# Calculated mean nearest-neighbour distance, ionisation energy, electron affinity and band gap of sheets that contain oxygen

The mean nearest-neighbour distance, ionisation energy, electron affinity and band gap of 9 sheets that contain oxygen follow, all computed in VASP with r2SCAN+D3(BJ).

| crystal | form | mean nearest-neighbour distance (Å) | ionisation energy (eV) | electron affinity (eV) | band gap (eV) |
|---|---|---|---|---|---|
| SbAsO4 | 2 layers | 1.746 | 6.72 | 2.78 | 3.942 |
| SnO2 | single layer | 2.095 | 8.74 | 5.34 | 3.406 |
| Sn3S2O4 | single layer | 2.192 | 7.83 | 4.44 | 3.390 |
| Tl2O | 4 layers | 2.533 | 4.88 | 3.85 | 1.022 |
| Sb2S2O | 2 layers | 2.280 | 5.46 | 3.59 | 1.867 |
| VClO | single layer | 2.099 | 5.75 | 5.54 | 0.208 |
| Ge2CO2 | 2 layers | 1.830 | 7.76 | 5.65 | 2.115 |
| AgNO2 | single layer | 1.469 | 6.50 | 5.22 | 1.280 |
| Sn3Se2S2O2 | single layer | 2.330 | 6.59 | 4.59 | 2.001 |

Of all entries, SbAsO4 has the largest band gap, 3.942 eV, and VClO the smallest, 0.208 eV. Sorting by ionisation energy roughly sorts by band gap too: the higher the ionisation energy, the larger the band gap, on the whole.

Not every pair follows the rule. The ionisation energy of Sn3S2O4 is higher than that of SbAsO4, 7.83 eV against 6.72 eV, yet its band gap, 3.390 eV, is smaller than that of SbAsO4, 3.942 eV. With almost equal ionisation energies (6.72 eV and 6.59 eV), SbAsO4 and Sn3Se2S2O2 still differ clearly in band gap: 3.942 eV against 2.001 eV. Splitting the table gives a mean band gap of 2.932 eV for the 3 crystals that contain tin and 1.739 eV for the rest.